Crystals that contain silver: elastic constant C12, transverse speed of sound and minimum optical phonon frequency

Below are elastic constant C12, transverse speed of sound and minimum optical phonon frequency for 7 crystals that contain silver. The values come from PBE calculations run in Quantum ESPRESSO.

| crystal | structure | C12 (GPa) | transverse speed of sound (km/s) | min. optical phonon at Γ (cm⁻¹) |
|---|---|---|---|---|
| LiAgO | P4/mmm | 9 | 2.370 | 70.2 |
| KAgSnF6 | F-43m | 24 | 1.471 | -69.7 |
| KAgSiF6 | F-43m | 29 | 1.732 | -39.4 |
| CoAg | P4/nmm | 76 | 2.186 | 88.0 |
| AgAuSn | I4/mmm | 81 | 1.266 | 35.8 |
| AgMo3 | P4/mmm | 155 | 2.433 | 137.1 |
| AgMo3 | Cu3Au type | 196 | 2.892 | 146.5 |

AgMo3 (Cu3Au type) has the highest minimum optical phonon frequency in the table, 146.5 cm⁻¹. KAgSnF6 has the lowest, -69.7 cm⁻¹. Minimum optical phonon frequency and transverse speed of sound tend to rise together. A higher minimum optical phonon frequency usually comes with a higher transverse speed of sound. CoAg and LiAgO go against this. CoAg has the higher minimum optical phonon frequency (88.0 cm⁻¹ against 70.2 cm⁻¹), yet its transverse speed of sound is lower: 2.186 km/s against 2.370 km/s. The table lists imaginary phonon frequencies as negative numbers. Any such value shows that the structure is not stable in this form.